## Results for magnesium-doped crystals that contain carbon: substitution energy, change in volume per atom and distance to the site's neighbours

For 6 magnesium-doped crystals that contain carbon, the substitution energy, change in volume per atom and distance to the site's neighbours given here were obtained from calculations with r2SCAN, performed in the unnamed code.

| crystal | crystal structure | defect | substitution energy (eV) | change in volume (%) | mean distance to neighbours (Å) |
|---|---|---|---|---|---|
| SiC | P6_3mc | Mg-doped, cell of 48 atoms | 4.2 | 1.44 | 2.102 |
| Ti4Mo4C5 | Cm | Mg-doped, cell of 26 atoms | 1.8 | 0.83 | 2.277 |
| LiC | Immm | Mg-doped, −1% biaxial strain in the (001) plane, cell of 64 atoms | 1.2 | 0.56 | 2.337 |
| Sc2C | CdI2 type | Mg-doped, cell of 27 atoms | 1.0 | -0.38 | 2.336 |
| Ti2InC | P6_3/mmc | Mg-doped, cell of 32 atoms | 0.8 | 0.15 | 3.089 |
| Si9C | I-4m2 | Mg-doped, cell of 50 atoms | -0.1 | -0.11 | 2.487 |

The values of the substitution energy span the interval between -0.1 eV, found for Mg-doped Si9C, and 4.2 eV, found for Mg-doped SiC. As a rule, though with some deviations, the crystals whose distance to the site's neighbours is larger are those whose substitution energy is lower. A counterexample is provided by Mg-doped LiC and Mg-doped Sc2C. With a distance to the site's neighbours of 2.337 Å, Mg-doped LiC exceeds the 2.336 Å of Mg-doped Sc2C in this respect, yet its substitution energy is higher: 1.2 eV, as opposed to 1.0 eV for Mg-doped Sc2C.

All defects considered are neutral, with energies given relative to the pure elements as the source and sink of atoms.